The table below lists the mean nearest-neighbour distance, density and formation energy of 7 crystals that contain nitrogen, calculated with r2SCAN+D3(BJ) in VASP 6.6.1.

| crystal | structure | mean nearest-neighbour distance (Å) | density (g/cm³) | formation energy (eV/atom) |
|---|---|---|---|---|
| AgSe2N | Imm2 | 1.8910 | 5.8 | 0.5435 |
| Ga3PN2 | Amm2 | 2.0071 | 5.3 | −0.0448 |
| ZnSnN2 | Pna2_1 | 2.0444 | 6.6 | −0.1664 |
| InB3P2N2 | Cm | 1.6731 | 3.8 | −0.1932 |
| B2PN | Amm2 | 1.5777 | 2.2 | −0.3019 |
| Y2Bi2NCl | P3m1 | 2.8245 | 7.3 | −0.9079 |
| ZrHf2TiBr4N4 | Fmm2 | 2.2674 | 5.9 | −1.9719 |

As a rule, where the density was higher, the mean nearest-neighbour distance was larger too. Against the tendency, AgSe2N shows a higher density than Ga3PN2 (5.8 g/cm³ vs. 5.3 g/cm³), while its mean nearest-neighbour distance is smaller (1.8910 Å vs. 2.0071 Å). The mean nearest-neighbour distance ranged from 1.5777 Å for B2PN to 2.8245 Å for Y2Bi2NCl.